In SIESTA, with revPBE+D3(BJ), the mean nearest-neighbour distance, density and band gap were calculated for 7 crystals that contain potassium, and the table reports the results. Unlike the other columns, the mean atomic mass comes from the formula rather than from the calculations.

| crystal | structure | mean nearest-neighbour distance (Å) | mean atomic mass (u) | density (g/cm³) | band gap (eV) |
|---|---|---|---|---|---|
| KCdCl3 | cubic perovskite | 2.8312 | 52 | 2.994 | 1.989 |
| CsKAgSbCl6 | F-43m | 2.8931 | 61 | 3.320 | 1.384 |
| K2Na3F5 | R-3m | 2.4439 | 24 | 2.625 | 6.280 |
| K2AgSbCl6 | Fm-3m | 2.8753 | 52 | 2.880 | 1.340 |
| CsKCd2Cl6 | Fm-3m | 2.8541 | 61 | 3.455 | 1.939 |
| KF | rock salt | 2.6822 | 29 | 2.500 | 6.396 |
| K2NaAlF6 | Fm-3m | 2.0980 | 24 | 2.919 | 7.227 |

The mean nearest-neighbour distance and the band gap tend to move in opposite directions: crystals with a larger mean nearest-neighbour distance mostly show a smaller band gap. An exception is CsKAgSbCl6 against K2AgSbCl6: CsKAgSbCl6 has the larger mean nearest-neighbour distance of the two (2.8931 Å against 2.8753 Å), yet its band gap of 1.384 eV is larger than that of K2AgSbCl6 (1.340 eV). The mean nearest-neighbour distance ranges from 2.0980 Å for K2NaAlF6 to 2.8931 Å for CsKAgSbCl6. Whether every one of these crystals can actually be made is not something these calculations can show. Some of them exist only on paper.